### Defect formation energy, outward shift of the neighbours, maximum shift of a host atom and maximum gap near the Fermi level of selected point defects in crystals that contain silicon

Calculation setup: r2SCAN, code VASP 6.6.1. The table gives defect formation energy, outward shift of the neighbours, maximum shift of a host atom and maximum gap near the Fermi level for 13 point defects in crystals that contain silicon.

```
crystal    crystal structure                                                   defect  defect formation energy (eV)  mean outward shift of neighbours (Å)  max. shift of a host atom (Å)  max. gap near the Fermi level (eV)
SiO2                    C2/c                O vacancy (site 3 of 5), cell of 23 atoms                           6.5                                −0.213                           0.22                                5.49
HfTiSi2O8                 P3                O vacancy (site 3 of 4), cell of 35 atoms                           6.1                                −0.307                           0.31                                3.32
Si5SnN8                 R-3m               N vacancy (next to 4 Si), cell of 27 atoms                           5.1                                 0.062                           0.12                                0.32
Si3SnO8                 Cmmm      O vacancy (next to 2 Si and 1 Sn), cell of 23 atoms                           5.1                                −0.087                           0.50                                3.33
Si13Ge3                  R3m               Si vacancy (site 3 of 5), cell of 31 atoms                           3.2                                 0.204                           0.85                                0.47
Si5GeN8                   Pm        Ge-on-Si antisite (site 4 of 5), cell of 28 atoms                           2.7                                 0.078                           0.09                                4.52
Ge2SiN4                I-42d                      Ge-on-Si antisite, cell of 28 atoms                           2.7                                 0.092                           0.09                                3.04
SiGe             zinc blende                             Si vacancy, cell of 53 atoms                           2.6                                −0.128                           0.13                                0.21
SiP                        –  Si-on-P antisite (site 3 of 3), sheet, cell of 36 atoms                           2.2                                 0.060                           0.12                                0.88
Si3Sn3N8                  C2                N vacancy (site 1 of 4), cell of 27 atoms                           2.2                                 0.132                           0.35                                0.88
SiGeSn2O8               Immm                      Ge-on-Sn antisite, cell of 24 atoms                           0.2                                −0.091                           0.12                                1.95
Si5GeSn2                Cmm2                      Si-on-Ge antisite, cell of 32 atoms                           0.1                                −0.035                           0.04                                0.40
SiGe3                   P3m1        Si-on-Ge antisite (site 3 of 9), cell of 36 atoms                          −0.1                                −0.041                           0.05                                0.34
```

The largest outward shift of the neighbours in the table belongs to the Si vacancy in Si13Ge3 (0.204 Å), the smallest to the O vacancy in HfTiSi2O8 (−0.307 Å). Knowing the outward shift of the neighbours of a crystal here tells you little about its defect formation energy. Mean outward shift of the neighbours: −0.174 Å for the 4 crystals that contain oxygen, 0.047 Å for the remaining ones.